A table of formation energy, density of states at the Fermi level and mean nearest-neighbour distance for crystals of three elements

The values in the table below are the formation energy, density of states at the Fermi level and mean nearest-neighbour distance of 17 crystals of three elements, calculated with r2SCAN using the unnamed code. The mean atomic mass in the table is not a result of the calculations but follows directly from the formula.

| crystal | structure | formation energy (eV/atom) | mean atomic mass (u) | DOS at the Fermi level (states/eV per atom) | mean nearest-neighbour distance (Å) |
|---|---|---|---|---|---|
| Nb3VN4 | Imm2 | -1.296 | 48 | 0.09 | 2.1638 |
| ScTaRu2 | Heusler | -0.690 | 107 | 0.10 | 2.7406 |
| HgPb2H6 | I4/mmm | 0.499 | 69 | 0.12 | 2.1003 |
| NiRuGe2 | P2_1 | -0.232 | 76 | 0.13 | 2.4148 |
| Ta2CdMo | Heusler | 0.252 | 143 | 0.19 | 2.8432 |
| HfWSi4 | F222 | -0.324 | 79 | 0.19 | 2.5305 |
| Ta2HgMo | Heusler | 0.296 | 165 | 0.22 | 2.8476 |
| Al2CuAg | P2/m | -0.032 | 56 | 0.28 | 2.6771 |
| Nb3CrN4 | Imm2 | -1.043 | 48 | 0.35 | 2.1550 |
| Cu6PdPt | Fm-3m | -0.136 | 85 | 0.37 | 2.6008 |
| TiAlW | P-6m2 | -0.073 | 86 | 0.40 | 2.6323 |
| ZrTi2N3 | Immm | -1.893 | 38 | 0.41 | 2.1326 |
| Ta2SiGe | Pmmm | -0.125 | 116 | 0.42 | 2.6073 |
| HfNb3N4 | Imm2 | -1.365 | 64 | 0.43 | 2.2260 |
| NiPdSi | half-Heusler | -0.144 | 64 | 0.55 | 2.4032 |
| NbAlMo2 | Heusler | -0.051 | 78 | 0.82 | 2.7441 |
| NbNiMo2 | Heusler | 0.259 | 86 | 1.59 | 2.6885 |

The mean nearest-neighbour distance and the density of states at the Fermi level do not seem to be connected in any obvious way here. The density of states at the Fermi level ranges from 0.09 states/eV per atom for Nb3VN4 up to 1.59 states/eV per atom for NbNiMo2. Among the crystals that contain nickel, of which there are 3, the mean density of states at the Fermi level comes to 0.76 states/eV per atom. The other crystals have a mean of 0.31 states/eV per atom.